This table gathers calculated values of gap between filled and empty levels and maximum shift of a host atom for 12 point defects in crystals that contain selenium. The calculations used PBE+D3(BJ) and were run in the unnamed plane-wave code.

```
crystal       crystal structure                                             defect  gap between filled and empty levels (eV)  max. shift of a host atom (Å)
SiSe2                      Ibam                  Se interstitial, cell of 49 atoms                                      1.48                          1.150
ZrHfSn4Se4S8                 Cm          S vacancy (site 8 of 8), cell of 35 atoms                                      0.50                          0.710
BiSb5Te6Se3                  Cm         Te vacancy (site 5 of 6), cell of 44 atoms                                      0.24                          0.317
SnSeS                     P-3m1                  Sn interstitial, cell of 25 atoms                                      0.00                          0.274
In6Se5S                      Cm                  Li interstitial, cell of 37 atoms                                      0.00                          0.263
AlInSe2                      Cm  Al-on-In antisite (site 1 of 3), cell of 36 atoms                                      1.19                          0.257
Ga3InSeS3                  P3m1                       Se vacancy, cell of 31 atoms                                      0.40                          0.217
BiSb3Te5Se                  R3m  Sb-on-Te antisite (site 3 of 5), cell of 30 atoms                                      0.00                          0.107
MoSe2                  P6_3/mmc                       Mo vacancy, cell of 23 atoms                                      0.00                          0.068
WMoSe2S2                   P3m1         Se vacancy (site 2 of 4), cell of 35 atoms                                      0.34                          0.068
Mo4TeSe7                   P3m1         Se vacancy (site 3 of 7), cell of 47 atoms                                      0.03                          0.049
WSeS                       P3m1   S-on-Se antisite (site 4 of 4), cell of 36 atoms                                      0.64                          0.031
```

No clear trend links the gap between filled and empty levels to the maximum shift of a host atom within this table.